### Results for films with (001) faces that contain silicon: electron affinity, band gap and ionisation energy

This table collects calculated electron affinity, band gap and ionisation energy for 7 films with (001) faces that contain silicon, obtained with HSEsol in VASP. A prior relaxation with PBE provided the crystal structures for these calculations.

| crystal | crystal structure | film | electron affinity (eV) | band gap (eV) | ionisation energy (eV) |
|---|---|---|---|---|---|
| SiO2(001) | P4_12_12 | 8.9 Å | 4.11 | 5.290 | 9.40 |
| SiGeO4(001) | P2_1/c | 7.1 Å | 3.67 | 4.871 | 8.54 |
| Si5S2O8(001) | – | 9 Å, S at the surface | 3.86 | 4.066 | 7.93 |
| Si5Se2O8(001) | – | 9 Å, Se at the surface | 3.75 | 3.493 | 7.24 |
| Si5Te2O8(001) | – | 9 Å, Te at the surface | 3.89 | 2.425 | 6.31 |
| Si(001) | diamond | 13.7 Å, H-capped | 3.73 | 1.614 | 5.35 |
| SiGe(001) | Pnma | 6.8 Å, H-capped | 3.45 | 1.527 | 4.98 |

Sorted by ionisation energy, the crystals stand in exactly the same order as sorted by band gap. The highest ionisation energy in the table belongs to SiO2(001) (9.40 eV), the lowest to SiGe(001) (4.98 eV).